Using Quantum ESPRESSO with PBEsol, the minimum optical phonon frequency, minimum direct gap, shear modulus and longitudinal speed of sound were calculated for each of 12 crystals of space group R3m that contain selenium, and the table records the results.

| crystal | min. optical phonon at Γ (cm⁻¹) | minimum direct gap (eV) | shear modulus (GPa) | longitudinal speed of sound (km/s) |
|---|---|---|---|---|
| Tl3SbSe3 | 28.17 | 0.81 | 9 | 2.1 |
| Tl3BiSe3 | 29.20 | 0.62 | 9 | 2.0 |
| MgHgSe2 | 30.92 | 0.18 | 14 | 3.4 |
| AlHgAsSe | 32.24 | 0.19 | 25 | 3.9 |
| NbAu3Te3Se | 36.15 | 1.22 | 18 | 2.6 |
| ZnCdSe2 | 40.73 | 0.60 | 20 | 3.9 |
| AlCdSbSe | 40.99 | 0.40 | 22 | 4.1 |
| MgZnSe2 | 50.25 | 1.56 | 20 | 4.4 |
| ZnAlAsSe | 60.21 | 1.32 | 34 | 5.0 |
| NbCu3Te3Se | 61.70 | 1.38 | 24 | 3.3 |
| Zn3CdSeS3 | 62.42 | 1.42 | 27 | 4.8 |
| BeCdSeS | 64.13 | 1.83 | 27 | 4.7 |

- At one end of the range stood BeCdSeS, with a minimum optical phonon frequency of 64.13 cm⁻¹, the highest minimum optical phonon frequency in the table. At the other end stood Tl3SbSe3, with 28.17 cm⁻¹.
- The table showed a tendency for the minimum optical phonon frequency to be higher in crystals whose shear modulus was higher.
- For AlHgAsSe compared with MgZnSe2, the tendency was reversed. The shear modulus was 25 GPa against 20 GPa, while the minimum optical phonon frequency was 32.24 cm⁻¹ against 50.25 cm⁻¹, so AlHgAsSe had the higher shear modulus and still the lower minimum optical phonon frequency.
- For the 4 entries that contain zinc, the mean minimum optical phonon frequency came to 53.40 cm⁻¹, whereas the other entries gave 40.44 cm⁻¹.